### Crystals of three elements: calculated density, volume per atom, minimum direct gap and bulk modulus

Calculations with r2SCAN+rVV10 in the unnamed code supply the density, volume per atom, minimum direct gap and bulk modulus of 9 crystals of three elements, and the table collects the results.

```
crystal          structure  density (g/cm³)  volume per atom (Å³)  minimum direct gap (eV)  bulk modulus (GPa)
Lu2Zr2O7             Fd-3m              7.7                12.665                      2.8                 186
BaTiO3    cubic perovskite              6.1                12.633                      2.3                 186
MgTiO3                 R3c              3.9                10.116                      4.1                 182
Mg3ZnO4               R-3m              4.5                 9.332                      4.2                 176
GaAlP2                P3m1              3.2                20.287                      2.1                  91
GaAlSb2              P-4m2              4.9                28.834                      0.9                  57
MoTeS                  R3m              6.6                21.449                      1.5                  51
Cd2AsI                P3m1              5.4                33.024                      0.2                  29
CdPbI4                R-3m              5.9                38.856                      2.7                  16
```

On the whole, the bulk modulus and the volume per atom move in opposite directions: where the bulk modulus is higher, the volume per atom is mostly smaller, with some exceptions. Lu2Zr2O7 and Mg3ZnO4 run against this tendency. Lu2Zr2O7 has the higher bulk modulus (186 GPa against 176 GPa), while its volume per atom of 12.665 Å³ is larger than the 9.332 Å³ of Mg3ZnO4. Of all the crystals in the table, CdPbI4 has the largest volume per atom, at 38.856 Å³, whereas Mg3ZnO4 has the smallest volume per atom, at 9.332 Å³. The 4 crystals that contain oxygen have a mean volume per atom of 11.186 Å³, compared with 28.490 Å³ for the remaining ones.